# Density, Young's modulus and elastic constant C11 of crystals that contain carbon

This table gives calculated values of density, Young's modulus and elastic constant C11 for 10 crystals that contain carbon. The calculations were done with PBEsol in VASP. The mean atomic mass is included for comparison. It follows from the formula rather than from the calculations.

```
crystal,density (g/cm³),Young's modulus (GPa),C11 (GPa),mean atomic mass (u)
Na2Zn2SeC (P4mm),4.237,50.70,99,44.6
MgSc3C (Pm-3m),2.972,125.02,135,34.2
Zn2Ni6C (Fm-3m),8.765,225.29,290,55.0
ZrTa3Al2C2 (P3m1),10.027,302.34,339,89.0
AlCo3C (Pm-3m),7.193,327.44,504,43.2
Zr3VC4 (Pm-3m),6.538,419.43,512,46.6
Hf2NbC3 (I4/mmm),11.428,503.75,544,81.0
HfWC2 (P4/mmm),14.501,522.95,571,96.6
CrC (rock salt),6.460,357.19,576,32.0
VWC (I-4m2),11.731,351.36,613,82.3
```

The elastic constant C11 ranges from 99 GPa for Na2Zn2SeC up to 613 GPa for VWC. Broadly speaking, where the elastic constant C11 is higher, the Young's modulus is higher as well. Compared with Hf2NbC3, VWC has the higher elastic constant C11 (613 GPa against 544 GPa), yet its Young's modulus of 351.36 GPa is lower than the 503.75 GPa of Hf2NbC3.